Below are 14 crystals of space group P-3m1. Their formation energy, density and volume per atom were calculated with revPBE. The program was GPAW 26.7.0. The mean atomic mass was not calculated. It is taken from the formula.

```
crystal,formation energy (eV/atom),mean atomic mass (u),density (g/cm³),volume per atom (Å³)
PdPt2,-0.02,166,17.483,15.7
NbW2,-0.06,154,15.196,16.8
Ta2Nb,0.00,152,13.643,18.5
PdPtTe2,-0.28,139,10.289,22.5
YGe2Pb2,-0.27,130,7.223,29.8
NbMo2,-0.09,95,9.512,16.6
MgTl2C2,1.23,91,8.439,18.0
MgAu2C2,1.19,88,9.924,14.8
YAl2Ge2,-0.40,58,4.455,21.5
Ba2NaLiPd2H6,-0.37,44,4.465,16.2
AlInCu2O4,-1.35,42,5.530,12.5
ScAlCu2O4,-2.00,33,4.565,12.0
NaLiMg2Pd2H6,-0.11,25,3.342,12.3
MgAl2C2,-0.11,20,2.873,11.8
```

As a rule, a larger volume per atom goes with a higher mean atomic mass in this table. The tendency does not hold for YAl2Ge2 and PdPt2. The volume per atom of YAl2Ge2 is 21.5 Å³, that of PdPt2 is 15.7 Å³. The mean atomic mass of YAl2Ge2 is 58 u, that of PdPt2 is 166 u, so it is lower for YAl2Ge2. The volume per atom ranges from 11.8 Å³ for MgAl2C2 to 29.8 Å³ for YGe2Pb2.

Not every crystal here has been made. These calculations cannot tell which ones can be. Some are known only from calculations.